Calculated density, minimum optical phonon frequency and volume per atom of crystals of two elements

For 12 crystals of two elements, we collect here the density, minimum optical phonon frequency and volume per atom as calculated with MACE-MPA-0 using MACE 0.3.16. The mean atomic mass in the table requires no calculation, since it follows from the formula.

```
crystal  structure  density (g/cm³)  mean atomic mass (u)  min. optical phonon at Γ (cm⁻¹)  volume per atom (Å³)
CuH       wurtzite             6.73                 32.28                            89.55                 7.958
VO2       I4_1/amd             3.97                 27.65                            88.30                11.554
RuP2          Pnnm             6.13                 54.34                           151.66                14.727
TaAl12        Im-3             3.83                 38.83                           126.14                16.835
Ta4V          Fmmm            14.79                154.95                            48.85                17.402
CuS       P4_2/mmc             4.40                 47.80                           122.45                18.026
Nb15Al       Pm-3m             8.16                 88.79                            97.32                18.079
ZrGa2         Cmcm             6.99                 76.89                            80.31                18.255
TiO2        P3_221             2.24                 26.62                            74.80                19.718
PtSn     NiAs type            12.45                156.90                            77.41                20.929
SiGe5         P3m1             4.75                 65.21                            64.59                22.789
Nb2Se5        Pmm2             5.10                 82.95                           -56.99                26.985
```

The highest minimum optical phonon frequency in the table belongs to RuP2 (151.66 cm⁻¹), and the lowest to Nb2Se5 (-56.99 cm⁻¹). Looking down the table, the crystals with a larger volume per atom mostly show a lower minimum optical phonon frequency. TaAl12 does not fit this tendency: its volume per atom is larger than that of CuH (16.835 Å³ against 7.958 Å³), yet its minimum optical phonon frequency is higher (126.14 cm⁻¹ against 89.55 cm⁻¹).

In the phonon table, negative frequencies stand for imaginary ones, so any structure that shows them is not stable in the form listed.